Here we have 12 point defects in crystals that contain chlorine. For each one the table gives the gap between filled and empty levels and maximum atomic spin moment. These are calculated values, from PBEsol runs in VASP.

```
crystal   crystal structure                                                              defect  gap between filled and empty levels (eV)  max. spin moment of an atom (μB)
Ba2PCl                 R-3m                                           S-doped, cell of 28 atoms                                     0.000                             0.056
K4NaCl5                I4/m                                         K vacancy, cell of 29 atoms                                     0.000                             0.126
AlCuCl4               P-42c                                          Sn-doped, cell of 24 atoms                                     0.000                             0.141
K2PtCl4              P4/mmm                                         K vacancy, cell of 27 atoms                                     0.000                             0.147
LiAgCl2                 R3m                                           O-doped, cell of 28 atoms                                     0.000                             0.185
AlGaCl6                   –                                   Pb-doped, sheet, cell of 32 atoms                                     0.120                             0.211
CdCl2                     –                                                     8.33% Sb, sheet                                     0.502                             0.344
LuYCl6                    –                                   Te-doped, sheet, cell of 32 atoms                                     0.696                             0.446
LiCl                   Immm  O-doped, +1.6% biaxial strain in the (110) plane, cell of 32 atoms                                     0.524                             0.659
AgCl              rock salt                                          Ni-doped, cell of 32 atoms                                     0.000                             1.031
Cs2ReCl6              Fm-3m                                          Te-doped, cell of 36 atoms                                     0.000                             2.282
CrClO                     –                                                      12.5% N, sheet                                     0.000                             2.799
```

In this set, CrClO with 12.5% N has the largest maximum atomic spin moment: 2.799 μB. S-doped Ba2PCl lies at the other end, with 0.056 μB. Now compare gap between filled and empty levels and maximum atomic spin moment. In this table there is no clear relation between them.